### Computed surface energy and mean nearest-neighbour distance of films that contain iridium

The surface energy and mean nearest-neighbour distance given here for 14 films that contain iridium came from PET-MAD-S 1.6 calculations run in UPET.

<table>
<tr><th>crystal</th><th>crystal structure</th><th>film</th><th>surface energy (J/m²)</th><th>mean nearest-neighbour distance (Å)</th></tr>
<tr><td>IrW(100)</td><td>Pmma</td><td>6.7 Å</td><td>3.0</td><td>2.673</td></tr>
<tr><td>IrMo(100)</td><td>Pmma</td><td>6.7 Å</td><td>2.9</td><td>2.651</td></tr>
<tr><td>Zr2Ir(101)</td><td>I4/mcm</td><td>6.4 Å</td><td>2.0</td><td>2.650</td></tr>
<tr><td>VIr3(100)</td><td>I4/mmm</td><td>5.7 Å</td><td>3.4</td><td>2.620</td></tr>
<tr><td>IrRu(11-20)</td><td>WC type</td><td>9.5 Å</td><td>3.4</td><td>2.593</td></tr>
<tr><td>RhIr3(100)</td><td>I4/mmm</td><td>3.8 Å</td><td>2.9</td><td>2.587</td></tr>
<tr><td>Al2RhIr(110)</td><td>P4/mmm</td><td>6.3 Å</td><td>2.2</td><td>2.552</td></tr>
<tr><td>CuIr2(101)</td><td>I4/mcm</td><td>7.1 Å</td><td>1.5</td><td>2.505</td></tr>
<tr><td>TiIrSi2(100)</td><td>Pmn2_1</td><td>3.9 Å</td><td>1.6</td><td>2.443</td></tr>
<tr><td>ZnIr2Si2(0001)</td><td>P-3m1</td><td>5.5 Å</td><td>1.4</td><td>2.430</td></tr>
<tr><td>IrSbS(100)</td><td>Pmn2_1</td><td>7.7 Å</td><td>1.6</td><td>2.376</td></tr>
<tr><td>PdIrSi2(100)</td><td>Pmn2_1</td><td>3.5 Å</td><td>1.5</td><td>2.352</td></tr>
<tr><td>IrSi(100)</td><td>Pnma</td><td>5.5 Å</td><td>2.7</td><td>2.341</td></tr>
<tr><td>BaIr2B2(101)</td><td>I4/mmm</td><td>11.1 Å</td><td>1.4</td><td>2.256</td></tr>
</table>

The largest mean nearest-neighbour distance in the table belonged to IrW(100) (2.673 Å), the smallest to BaIr2B2(101) (2.256 Å). A larger mean nearest-neighbour distance tended to go with a higher surface energy in this table. An example that did not follow was CuIr2(101) against IrSi(100). The mean nearest-neighbour distance was 2.505 Å for CuIr2(101) and 2.341 Å for IrSi(100), yet the surface energy of CuIr2(101) (1.5 J/m²) was lower than that of IrSi(100) (2.7 J/m²).